Crystals of space group P4/mmm: net spin moments per atom

The table lists the net spin moments per atom of 17 crystals of space group P4/mmm, calculated with LDA in FLEUR. Relaxation of the structures was done first, with PBEsol. The mean atomic mass column follows directly from each formula.

<table>
<tr><th>crystal</th><th>mean atomic mass (u)</th><th>net moment per atom (μB)</th></tr>
<tr><td>Fe4Co3Rh</td><td>62.9</td><td>2.1</td></tr>
<tr><td>MnFe5Co4</td><td>57.0</td><td>2.0</td></tr>
<tr><td>MnFe4Co3</td><td>56.9</td><td>2.0</td></tr>
<tr><td>MnCrCoRh</td><td>67.2</td><td>1.7</td></tr>
<tr><td>MnCoPt6</td><td>160.5</td><td>0.9</td></tr>
<tr><td>SrCrO2</td><td>42.9</td><td>0.6</td></tr>
<tr><td>NbCrN2</td><td>43.2</td><td>0.5</td></tr>
<tr><td>VCd2Ge</td><td>87.1</td><td>0.4</td></tr>
<tr><td>NiPt</td><td>126.9</td><td>0.3</td></tr>
<tr><td>V2FeRu</td><td>64.7</td><td>0.3</td></tr>
<tr><td>Ta2MnFe</td><td>118.2</td><td>0.2</td></tr>
<tr><td>Nb2MnFe</td><td>74.1</td><td>0.2</td></tr>
<tr><td>SrNiO2</td><td>44.6</td><td>0.1</td></tr>
<tr><td>V2MnFe</td><td>53.2</td><td>0.1</td></tr>
<tr><td>NiAg</td><td>83.3</td><td>0.1</td></tr>
<tr><td>NbAlCo2</td><td>59.4</td><td>0.0</td></tr>
<tr><td>Al3CoCu2</td><td>44.5</td><td>0.0</td></tr>
</table>

The 7 crystals that contain cobalt have a mean net spin moment per atom of 1.2 μB, the others one of 0.3 μB. No clear link between net spin moment per atom and mean atomic mass appears here.